I ran PET-OMat-S calculations in UPET for 14 crystals that contain zinc. The table gives their density and mean nearest-neighbour distance. The mean atomic mass is simply taken from the composition.

| crystal | mean atomic mass (u) | density (g/cm³) | mean nearest-neighbour distance (Å) |
|---|---|---|---|
| Zn4SiSnO8 (I-4) | 38.31 | 4.929 | 1.858 |
| Li4ZnFeO4 (P-3m1) | 21.30 | 3.916 | 1.989 |
| Zn2CdCuO4 (Amm2) | 46.34 | 5.492 | 1.990 |
| ZnReS4 (P2/m) | 63.31 | 6.057 | 2.322 |
| ZnGa2S4 (spinel) | 47.58 | 4.122 | 2.399 |
| Zn2HgS3 (I-4m2) | 71.25 | 5.316 | 2.403 |
| MgZn2CdS4 (P3m1) | 49.46 | 3.672 | 2.409 |
| ZnAs (Pbca) | 70.15 | 5.786 | 2.480 |
| ZnCdHg4S6 (Cm) | 97.71 | 6.344 | 2.491 |
| ZnCu (Fd-3m) | 64.46 | 8.252 | 2.564 |
| LaZnCo3Ni (P-6m2) | 73.30 | 8.108 | 2.566 |
| MnZnTe2 (R3m) | 93.88 | 5.051 | 2.699 |
| ZnPbSe2 (I4/mcm) | 107.63 | 7.372 | 2.713 |
| Mg2ZnCd4HgTe8 (Imm2) | 111.56 | 5.285 | 2.794 |

Mg2ZnCd4HgTe8 comes out with the largest mean nearest-neighbour distance, 2.794 Å. At the other end is Zn4SiSnO8, with 1.858 Å. Crystals with a higher mean atomic mass mostly have a larger mean nearest-neighbour distance as well. It is a tendency, not a strict rule. Zn2HgS3 and ZnCu go against this. Zn2HgS3 has the higher mean atomic mass, 71.25 u against 64.46 u. Yet its mean nearest-neighbour distance is smaller, 2.403 Å against 2.564 Å.